For 7 crystals that contain selenium, the minimum direct gaps were calculated with HSE06@PBE in GPAW. The results are listed in the table below. Before these calculations, the structures had been relaxed with a different method, PBE+D3(BJ). The mean atomic masses are determined by the formulas, not by the calculations.

| crystal | minimum direct gap (eV) | mean atomic mass (u) |
|---|---|---|
| Sb4Te4SeS (Pm) | 0.578 | 111 |
| Hf3Se5S (Cm) | 1.480 | 107 |
| WMoSe4 (Pm) | 1.717 | 99 |
| Ga4TeSe3 (P3m1) | 1.095 | 80 |
| Sn3Se2S4 (P-3m1) | 1.595 | 71 |
| Sn5Se2S8 (P3m1) | 1.861 | 67 |
| Ga8Se5S3 (Cm) | 1.795 | 66 |

There is a general tendency for the minimum direct gap to be smaller where the mean atomic mass is higher. The tendency does not hold for Hf3Se5S and Ga4TeSe3. The mean atomic mass of Hf3Se5S, 107 u, is higher than that of Ga4TeSe3, 80 u, but its minimum direct gap, 1.480 eV, is larger than the 1.095 eV of Ga4TeSe3. The minimum direct gap is largest for Sn5Se2S8 (1.861 eV) and smallest for Sb4Te4SeS (0.578 eV).